Computed maximum shift of a host atom, outward shift of the neighbours and gap between filled and empty levels for tellurium vacancies in crystals that contain tellurium

The following table presents calculated values of the maximum shift of a host atom, outward shift of the neighbours and gap between filled and empty levels for 10 tellurium vacancies in crystals that contain tellurium. The calculations were performed in VASP with r2SCAN+rVV10.

```
crystal	crystal structure	defect	max. shift of a host atom (Å)	mean outward shift of neighbours (Å)	gap between filled and empty levels (eV)
GeSb2Te4	R3m	Te vacancy (next to 3 Ge), cell of 27 atoms	0.32	0.14	0.00
W3MoTe4Se4	Pm	Te vacancy (site 1 of 4), cell of 23 atoms	0.13	-0.06	0.00
Mo4Te3Se3S2	P3m1	Te vacancy (site 2 of 3), cell of 35 atoms	0.08	-0.07	0.08
MoTeSe	P6_3mc	Te vacancy, cell of 23 atoms	0.08	-0.07	0.26
WMo3Te8	Imm2	Te vacancy (site 3 of 4), cell of 23 atoms	0.09	-0.07	0.20
MgSnTeS	R3m	Te vacancy, cell of 27 atoms	0.39	-0.08	0.37
MoTe2	P6_3/mmc	Te vacancy, cell of 23 atoms	0.09	-0.08	0.19
Mo4Te5Se3	Pm	Te vacancy (site 5 of 5), cell of 23 atoms	0.15	-0.08	0.29
SnSb2Te4	R-3m	Te vacancy (3-fold site), cell of 27 atoms	0.12	-0.10	0.08
ScGe2SbTe5	P3m1	Te vacancy (next to 3 Sb), cell of 35 atoms	0.13	-0.13	0.00
```

Averaged over the 3 crystals that contain antimony, the gap between filled and empty levels is 0.03 eV. For the others, the mean is 0.20 eV. The gap between filled and empty levels does not appear to follow the outward shift of the neighbours in any consistent way across this set of crystals.